### Crystals that contain cobalt, calculated degree of spin polarisation near the Fermi level, density of states near the Fermi level and maximum atomic spin moment

The table below lists the degree of spin polarisation near the Fermi level, density of states near the Fermi level and maximum atomic spin moment of 6 crystals that contain cobalt, calculated with PBEsol in CP2K. The relaxation of the structures was carried out with PBE, before the calculations reported here.

```
crystal  structure  degree of spin polarisation (%)  DOS within 0.2 eV of the Fermi level (states/eV per atom)  max. spin moment of an atom (μB)
CoCuPt2      P-6m2                             61.0                                                       1.01                              2.06
FeCo3        P-6m2                             66.8                                                       1.03                              2.55
CoPt        P4/mmm                             65.8                                                       1.13                              1.96
CoCuRu2      P-6m2                             15.4                                                       0.93                              1.36
CoAg       WC type                             72.6                                                       1.05                              1.93
Co2Pd    CdI2 type                             61.5                                                       0.88                              1.84
```

Of all entries, CoPt has the highest density of states near the Fermi level (1.13 states/eV per atom), while Co2Pd has the lowest (0.88 states/eV per atom). The density of states near the Fermi level and the degree of spin polarisation near the Fermi level broadly follow each other in this table: where one is higher, the other is mostly higher. An example that does not fit is CoCuPt2, whose density of states near the Fermi level (1.01 states/eV per atom) is higher than that of Co2Pd (0.88 states/eV per atom), although its degree of spin polarisation near the Fermi level (61.0 %) is lower than that of Co2Pd (61.5 %).